Films that contain magnesium and their calculated electron affinity, ionisation energy and band gap

Calculated values of the electron affinity, ionisation energy and band gap for 12 films that contain magnesium are summarized below. The calculations used HSE06@PBE as implemented in GPAW. The crystal structures had been relaxed with r2SCAN before these calculations.

| crystal | crystal structure | film | electron affinity (eV) | ionisation energy (eV) | band gap (eV) |
|---|---|---|---|---|---|
| NaMgF3(001) | Pnma | 5.3 Å | 1.7 | 9.6 | 7.85 |
| MgS2(11-20) | R-3m | 5.9 Å | 3.4 | 5.5 | 2.10 |
| Mg2SeS(100) | Pmmn | 5.6 Å | 3.9 | 5.3 | 1.38 |
| MgO(001) | – | 8 Å, Mg at the surface | 1.3 | 6.5 | 5.16 |
| Mg2Ge(111) | antifluorite | 14.7 Å | 2.6 | 3.5 | 0.85 |
| MgBe2As2(11-20) | P-3m1 | 3.8 Å | 3.2 | 5.7 | 2.47 |
| KMgBi(100) | P4/nmm | 4.9 Å | 2.1 | 3.3 | 1.20 |
| MgHg2Te3(100) | I-4m2 | 4.6 Å | 3.5 | 5.7 | 2.17 |
| MgGeN2(11-20) | R3m | 6.4 Å | 3.8 | 5.9 | 2.17 |
| MgSiO3(0001) | R-3 | 9.1 Å | 0.9 | 6.3 | 5.40 |
| MgHg2S3(11-20) | P3m1 | 6.2 Å | 4.1 | 6.4 | 2.34 |
| MgHgTeSe(11-20) | R3m | 4.4 Å | 3.3 | 6.1 | 2.82 |

The ionisation energy and the band gap broadly rise together: a higher ionisation energy usually goes with a larger band gap. An example that departs from the trend is MgHg2S3(11-20). Its ionisation energy of 6.4 eV lies above the 6.1 eV of MgHgTeSe(11-20), yet its band gap is smaller: 2.34 eV against 2.82 eV.